The table lists the calculated elastic constant C11 and formation energy of 11 crystals that contain boron, obtained with SevenNet-0 in SevenNet.

```
crystal           C11 (GPa)  formation energy (eV/atom)
Al4GaBN6 (P3m1)         156                      −1.085
Nb4BCO2 (P-3m1)         361                      −1.063
Al2InB3N6 (P3m1)        270                      −0.613
MnFeMo4B4 (P4/m)        391                      −0.512
ZrHfNi6B (P4mm)         252                      −0.491
SmB5P (P4mm)            256                      −0.401
B8AsP3N4 (R3m)          418                      −0.249
MgB2 (P6/mmm)           359                      −0.155
AlB2 (P6/mmm)           391                      −0.072
InBP2 (P-4m2)           110                      −0.033
Cd3BN3 (P4/mmm)         172                       0.130
```

Here formation energy gives no clear indication of elastic constant C11. The highest formation energy, 0.130 eV/atom, belongs to Cd3BN3, the lowest, −1.085 eV/atom, to Al4GaBN6.